**Band gaps of crystals that contain antimony**

The band gaps shown for these 10 crystals that contain antimony are calculated values, obtained with LAK in VASP 6.6.1. All geometries had first been relaxed with rev-vdW-DF2, a different method from the one used here. The mean atomic mass column is read off the formula, not computed in the runs.

```json
[
  {"crystal": "GeSb2Te2S2 (R3m)", "mean atomic mass (u)": 91, "band gap (eV)": 0.21},
  {"crystal": "AuGe2SbO5 (P3m1)", "mean atomic mass (u)": 60, "band gap (eV)": 0.00},
  {"crystal": "B2SbN3 (C2/m)", "mean atomic mass (u)": 31, "band gap (eV)": 0.77},
  {"crystal": "Ti2SbAsTe5 (P3m1)", "mean atomic mass (u)": 103, "band gap (eV)": 0.00},
  {"crystal": "GeBi2Sb2Te7 (P3m1)", "mean atomic mass (u)": 136, "band gap (eV)": 0.32},
  {"crystal": "Ge2BiSbO5 (P3m1)", "mean atomic mass (u)": 62, "band gap (eV)": 0.00},
  {"crystal": "ScSnSbTe4 (R3m)", "mean atomic mass (u)": 114, "band gap (eV)": 0.37},
  {"crystal": "ScGe2SbTe5 (P3m1)", "mean atomic mass (u)": 106, "band gap (eV)": 0.22},
  {"crystal": "GeSb2Te4 (R-3m)", "mean atomic mass (u)": 118, "band gap (eV)": 0.00},
  {"crystal": "GaGe2SbS5 (P3m1)", "mean atomic mass (u)": 55, "band gap (eV)": 0.27}
]
```

There is no obvious trend linking mean atomic mass to band gap among these crystals.